For this table we took 7 crystals of space group Cmmm that contain oxygen and ran PBE calculations in CP2K 2026.2 to get their minimum direct gap and effective hole mass. All the crystal structures had been relaxed beforehand with PBEsol, and those were the structures the calculations used. The mean atomic mass in the table was not a calculated result. It followed directly from the formula.

\begin{tabular}{lrrr}
\hline
crystal & mean atomic mass (u) & minimum direct gap (eV) & hole mass (mₑ) \\
\hline
Zr2HfSn3O9 & 57.4 & 1.87 & 0.404 \\
TiSnS2O2 & 43.8 & 0.49 & 0.961 \\
Ba3Ti2SnO9 & 51.4 & 2.42 & 1.132 \\
SiGe2SnO8 & 35.0 & 1.77 & 1.456 \\
NbGaO4 & 37.8 & 1.56 & 1.760 \\
VGaO4 & 30.8 & 0.42 & 1.797 \\
Zr3GeO8 & 39.5 & 2.31 & 2.032 \\
\hline
\end{tabular}

We saw mean atomic mass run against effective hole mass in the main, so that a larger effective hole mass usually went with a lower mean atomic mass. Zr3GeO8 and SiGe2SnO8 were among the cases that broke the trend. With 2.032 mₑ, Zr3GeO8 had an effective hole mass that was larger than the 1.456 mₑ of SiGe2SnO8, and still its mean atomic mass of 39.5 u was higher than the 35.0 u of SiGe2SnO8.